# Computed maximum shift of a host atom and defect formation energy of point defects in crystals that contain nitrogen

We report maximum shift of a host atom and defect formation energy of 11 point defects in crystals that contain nitrogen, all computed with SevenNet-l3i5 using SevenNet 0.13.0.

| crystal | crystal structure | defect | max. shift of a host atom (Å) | defect formation energy (eV) |
|---|---|---|---|---|
| Si2GeN4 | Pm | Si vacancy (site 4 of 4), cell of 27 atoms | 0.86 | 10.13 |
| Ga2AsN | P3m1 | As vacancy, cell of 35 atoms | 0.48 | 0.32 |
| Ge2N2O | Cmc2_1 | O vacancy, cell of 29 atoms | 0.33 | 3.35 |
| MgSnN2 | R3m | N vacancy (next to 3 Mg and 1 Sn), cell of 27 atoms | 0.32 | 0.55 |
| Li16Nb2N8O | R-3 | Li vacancy (next to 6 Li and 4 N), cell of 26 atoms | 0.23 | 1.94 |
| HfNbCN | P4/mmm | Hf vacancy, +1.5% biaxial strain in the (001) plane, cell of 31 atoms | 0.12 | 4.16 |
| Zr2HfCN2 | P-3m1 | Zr vacancy, cell of 23 atoms | 0.10 | 4.80 |
| Ti2N | I4_1/amd | N vacancy, cell of 29 atoms | 0.06 | 4.92 |
| Hf4CS2N | P-3m1 | N vacancy, cell of 31 atoms | 0.06 | 3.10 |
| ZrHfCN | P4/mmm | C vacancy, cell of 31 atoms | 0.05 | 1.37 |
| TaNbN | P31m | N vacancy (site 1 of 2), cell of 26 atoms | 0.04 | 2.73 |

Across the table, the maximum shift of a host atom gives little indication of the defect formation energy. Extremes of maximum shift of a host atom: the Si vacancy in Si2GeN4 at 0.86 Å and the N vacancy in TaNbN at 0.04 Å. Energies are given for neutral defects, referenced to the pure elements for exchanged atoms.